Using VASP with LDA, we calculated the change in volume per atom, distance to the site's neighbours and maximum gap near the Fermi level of 6 point defects in crystals that contain caesium. The table summarizes the values.

```
crystal    crystal structure                                          defect  change in volume (%)  mean distance to neighbours (Å)  max. gap near the Fermi level (eV)
CsCl                    Cmmm  12.5% S, −3% biaxial strain in the (110) plane                 0.450                            3.635                                 3.7
CsAlO2                 Fd-3m                       F-doped, cell of 32 atoms                 1.425                            1.857                                 4.2
CsPt2Se3                R-3m                      As-doped, cell of 24 atoms                 0.402                            2.406                                 0.3
CsZnBP2O8                P-1                      As-doped, cell of 26 atoms                 1.917                            1.701                                 4.4
Cs2TeCl6               Fm-3m                      Mo-doped, cell of 36 atoms                −1.448                            2.360                                 1.0
Cs4BrCl3                Pmmm                       I-doped, cell of 32 atoms                 1.611                            3.611                                 4.2
```

The maximum gap near the Fermi level and the change in volume per atom mostly move in the same direction. A crystal with a larger maximum gap near the Fermi level usually also has a larger change in volume per atom. One exception: Mo-doped Cs2TeCl6 has a larger maximum gap near the Fermi level than As-doped CsPt2Se3 (1.0 eV against 0.3 eV), while the change in volume per atom of Mo-doped Cs2TeCl6 is smaller (−1.448 % against 0.402 %).